This table holds calculated formation energy, Young's modulus and bulk modulus for 13 crystals that contain titanium. The calculations used PBE as implemented in the unnamed code.

<table>
<tr><th>crystal</th><th>structure</th><th>formation energy (eV/atom)</th><th>Young's modulus (GPa)</th><th>bulk modulus (GPa)</th></tr>
<tr><td>SrTi2PbO6</td><td>Pmm2</td><td>−2.73</td><td>97.2</td><td>59</td></tr>
<tr><td>Ti2Pb2SO5</td><td>Amm2</td><td>−2.07</td><td>59.5</td><td>60</td></tr>
<tr><td>Ti4SN4O</td><td>Cm</td><td>−1.53</td><td>68.6</td><td>68</td></tr>
<tr><td>TiGe</td><td>P6_3/mmc</td><td>−0.15</td><td>47.4</td><td>81</td></tr>
<tr><td>HfTiSiGe</td><td>Pmma</td><td>−0.43</td><td>98.2</td><td>116</td></tr>
<tr><td>Li2TiCoO4</td><td>C2/m</td><td>−2.10</td><td>156.0</td><td>117</td></tr>
<tr><td>BaSrZrTiO6</td><td>F-43m</td><td>−3.19</td><td>227.5</td><td>159</td></tr>
<tr><td>TiSnPb2O6</td><td>P4/mmm</td><td>−1.79</td><td>213.0</td><td>159</td></tr>
<tr><td>Ti2Sn3O10</td><td>P4_2/mnm</td><td>−2.15</td><td>239.2</td><td>186</td></tr>
<tr><td>TiAlC2</td><td>P4/mmm</td><td>−0.10</td><td>281.1</td><td>214</td></tr>
<tr><td>Zr2HfTiSi4O16</td><td>C2</td><td>−2.95</td><td>243.2</td><td>216</td></tr>
<tr><td>Ti2TaNbRu4</td><td>Pmmm</td><td>−0.51</td><td>213.1</td><td>228</td></tr>
<tr><td>TiTaN2</td><td>Imm2</td><td>−1.25</td><td>472.1</td><td>291</td></tr>
</table>

For TiAlC2 the formation energy is −0.10 eV/atom, the highest formation energy listed. For BaSrZrTiO6 it is −3.19 eV/atom, the lowest formation energy listed. No trend links the formation energy to the bulk modulus among the listed crystals. Averaged over the 8 crystals that contain oxygen, the formation energy is −2.31 eV/atom. Averaged over the others, it is −0.49 eV/atom.